Crystals of space group P-6m2: density and mean nearest-neighbour distance

Below are density and mean nearest-neighbour distance of 13 crystals of space group P-6m2. None of the values is measured. They were computed in UPET 0.3.1 with PET-OMAD-S. The formula determines the mean atomic mass. No calculation was involved.

| crystal | density (g/cm³) | mean nearest-neighbour distance (Å) | mean atomic mass (u) |
|---|---|---|---|
| Pt9Re | 21.5 | 2.7205 | 194.2 |
| MgTiAl2N4 | 3.5 | 1.9342 | 22.8 |
| In2CO | 7.0 | 2.2395 | 64.4 |
| Ti2NCl | 5.1 | 2.2346 | 36.3 |
| Cu6PtIr3 | 14.9 | 2.5607 | 115.3 |
| La2AlAs3 | 5.8 | 2.9006 | 88.3 |
| Zr4AlPb | 7.8 | 2.8703 | 99.8 |
| LuZn3As2P | 5.3 | 2.3847 | 78.8 |
| InCuSn2 | 7.6 | 2.8660 | 103.9 |
| TiNbC2 | 5.5 | 2.1039 | 41.2 |
| Mg2PBr | 2.7 | 2.6394 | 39.9 |
| Ti6ZnSn | 5.9 | 2.8419 | 58.9 |
| TiWN2 | 11.1 | 2.1416 | 64.9 |

The trend is positive. A higher density usually comes with a higher mean atomic mass. The trend fails for Ti6ZnSn and LuZn3As2P. By density, Ti6ZnSn is ahead: 5.9 g/cm³ against 5.3 g/cm³. By mean atomic mass, the result is lower for Ti6ZnSn: 58.9 u against 78.8 u. LuZn3As2P has the heavier atoms. Yet Ti6ZnSn is the denser crystal. The atoms of LuZn3As2P occupy 24.50 Å³ each, against 16.56 Å³. Density is mass over volume per atom. The extra volume outweighs the extra mass. Another departure involves In2CO and La2AlAs3. With 7.0 g/cm³, In2CO exceeds the 5.8 g/cm³ of La2AlAs3 in density. The mean atomic mass of In2CO still does not follow. At 64.4 u, it is lower than the 88.3 u of La2AlAs3. The atoms of La2AlAs3 are heavier on average. Still, La2AlAs3 is the less dense of the two. Its atoms take up more room: 25.48 Å³ per atom against 15.37 Å³ for In2CO. Density is mean atomic mass over volume per atom. The larger volume therefore explains the result.